## Computed maximum atomic spin moment and band gap across crystals of space group R3c

Below are 7 crystals of space group R3c with their maximum atomic spin moment and band gap, as calculated using VASP with SCAN. Prior to the calculations, each structure was relaxed with PBE. Mean atomic mass in the table comes from the chemical formula, not from the calculations.

```
crystal  mean atomic mass (u)  max. spin moment of an atom (μB)  band gap (eV)
TiVO3                      29                               2.1            0.5
TiMnO3                     30                               4.4            1.5
TiFeO3                     30                               3.6            0.5
TiInO3                     42                               0.6            0.0
TiIrO3                     58                               0.7            0.0
VIrO3                      58                               1.8            1.0
BiFeO3                     63                               4.2            0.2
```

At the top of the maximum atomic spin moment range sits TiMnO3 with 4.4 μB. At the bottom is TiInO3 with 0.6 μB. Band gap and maximum atomic spin moment tend to rise together here, with some exceptions. One exception: VIrO3 has the larger band gap (1.0 eV against 0.2 eV for BiFeO3), yet its maximum atomic spin moment (1.8 μB) is smaller than that of BiFeO3 (4.2 μB).